### Ionisation energy and band gap for a set of sheets that contain hydrogen

For 6 sheets that contain hydrogen, we calculated the ionisation energy and band gap using PBE+D3(BJ) as implemented in the unnamed plane-wave code, and the results are collected here.

\begin{tabular}{lrrr}
\hline
crystal & form & ionisation energy (eV) & band gap (eV) \\
\hline
AlHO2 & 4 layers & 5.752 & 4.5 \\
ZnH2O2 & 3 layers & 3.852 & 2.3 \\
MgZnH4O4 & 2 layers & 3.835 & 2.6 \\
CaHBr & 3 layers & 6.779 & 4.0 \\
LiHO & 3 layers & 4.948 & 3.9 \\
MgAl2H8 & 3 layers & 7.743 & 4.5 \\
\hline
\end{tabular}

As a general tendency, the ionisation energy is higher in crystals whose band gap is larger. For AlHO2 and CaHBr the pattern is reversed: AlHO2 leads in band gap (4.5 eV against 4.0 eV), yet its ionisation energy is lower (5.752 eV against 6.779 eV).